Calculations with SCAN in VASP gave the minimum direct gap, volume per atom and density of the 11 crystals of four elements in this table.

| crystal | minimum direct gap (eV) | volume per atom (Å³) | density (g/cm³) |
|---|---|---|---|
| Zr2HfTiO8 (C222) | 3.44 | 13.42 | 5.53 |
| LuYAl2O6 (P-3m1) | 4.60 | 11.47 | 5.99 |
| CsSnBrCl2 (P4/mmm) | 0.69 | 36.09 | 3.70 |
| KLuZr2O6 (Pmm2) | 4.41 | 14.55 | 5.62 |
| LaAl2InO6 (R32) | 2.54 | 10.44 | 6.42 |
| Al3GaInP5 (R3m) | 1.70 | 21.35 | 3.27 |
| MgZnSeS (R3m) | 2.50 | 22.52 | 3.70 |
| SrAlGeH (P3m1) | 1.49 | 19.40 | 4.03 |
| Li2Mg2Pb2O5 (P-3m1) | 0.73 | 11.74 | 7.16 |
| BaAlSiH (P3m1) | 1.41 | 21.25 | 3.78 |
| Sr2Li2Mg2O5 (P-3m1) | 4.05 | 11.62 | 4.13 |

Crystals with a larger volume per atom mostly have a lower density. The tendency does not hold for KLuZr2O6 against Sr2Li2Mg2O5. With a volume per atom of 14.55 Å³ against 11.62 Å³, KLuZr2O6 still has a density of 5.62 g/cm³, which is higher than the 4.13 g/cm³ of Sr2Li2Mg2O5. KLuZr2O6 has the larger volume per atom yet is the denser of the two. The reason is its heavier atoms: the mean atomic mass is 49.3 u for KLuZr2O6 against 28.9 u for Sr2Li2Mg2O5, and density is mean atomic mass over volume per atom. LuYAl2O6 and Sr2Li2Mg2O5 have nearly the same volume per atom (11.47 Å³ and 11.62 Å³), but their density differs clearly: 5.99 g/cm³ against 4.13 g/cm³.